Calculated values, mBJ in VASP: band gap and effective hole mass for 8 crystals that contain yttrium, one row per crystal. All geometries come from an earlier relaxation with PBE. Unlike the other columns, the mean atomic mass is not computed but read off the formula.

| crystal | structure | mean atomic mass (u) | band gap (eV) | hole mass (mₑ) |
|---|---|---|---|---|
| LaYSc2O6 | P-3m1 | 41.37 | 4.531 | 2.08 |
| YAlO3 | I4/mcm | 32.78 | 4.896 | 2.29 |
| YGa2N3 | Immm | 45.06 | 1.855 | 0.69 |
| YSc2Al2N5 | C2/m | 30.28 | 1.567 | 0.50 |
| CaYGaO4 | I4mm | 37.53 | 5.123 | 1.71 |
| Y2ScAlN4 | I4/mmm | 38.22 | 1.407 | 0.42 |
| YSc2N3 | Immm | 36.81 | 1.002 | 0.41 |
| YScN2 | P3m1 | 40.47 | 2.217 | 0.54 |

Crystals with a larger band gap mostly have a larger effective hole mass as well, though not in every case. One exception is CaYGaO4: its band gap is larger than that of LaYSc2O6 (5.123 eV against 4.531 eV), yet its effective hole mass is smaller (1.71 mₑ against 2.08 mₑ).